We calculate the mean nearest-neighbour distance and density of 11 crystals that contain cobalt with r2SCAN in the unnamed code and collect the values in the table below. We obtain the mean atomic mass from the formula, not from the calculations.

```
crystal	mean atomic mass (u)	mean nearest-neighbour distance (Å)	density (g/cm³)
AlCo2W (P4/mmm)	82.2	2.48	11.4
FeCoRuGe (R-3m)	72.1	2.50	9.6
FeCo5 (P-62m)	58.4	2.47	9.0
MnFe2CoNi12 (R-3m)	58.1	2.47	8.9
Al6CoRh5 (Cmmm)	61.3	2.54	7.9
In3Co (P6_3/mmc)	100.8	2.58	7.1
Co2PtRuSi8 (Pmm2)	53.2	2.32	6.4
Mn2AlCo (F-43m)	48.9	2.56	6.3
VCo2Si2 (I4/mmm)	45.0	2.30	6.2
CaCo2O4 (Pnma)	31.7	1.97	5.7
Ti2CoNi2Si4 (P3m1)	42.7	2.35	5.2
```

Crystals with a higher density mostly have a higher mean atomic mass as well. Compare FeCo5 with In3Co: FeCo5 has the higher density (9.0 g/cm³ versus 7.1 g/cm³) but the lower mean atomic mass (58.4 u versus 100.8 u). We compare the two factors of the density. The mean atomic mass of In3Co is higher, which raises its density, but its volume per atom of 23.602 Å³ exceeds the 10.835 Å³ of FeCo5 by enough that In3Co is still the less dense crystal.